## Crystals of space group R-3c, calculated refractive index and volume per atom

Below are 9 crystals of space group R-3c with their refractive index and volume per atom. All values were calculated with r2SCAN using the unnamed code.

\begin{tabular}{lrr}
\hline
crystal & long-wavelength refractive index & volume per atom (Å³) \\
\hline
Lu2S3 & 2.4 & 23.68 \\
ScF3 & 1.5 & 16.34 \\
BaSnO3 & 2.1 & 14.10 \\
LaInO3 & 2.1 & 14.08 \\
SrSnO3 & 2.0 & 13.27 \\
CaCO3 & 1.6 & 12.26 \\
LaGaO3 & 2.2 & 11.79 \\
LaAlO3 & 2.1 & 10.90 \\
LuGaO3 & 2.1 & 10.72 \\
\hline
\end{tabular}

Here volume per atom and refractive index vary without a clear connection. Volume per atom ranges from 10.72 Å³ for LuGaO3 to 23.68 Å³ for Lu2S3. In the series LaAlO3 10.90 Å³, LaGaO3 11.79 Å³, LaInO3 14.08 Å³, the volume per atom increases at every step down the group.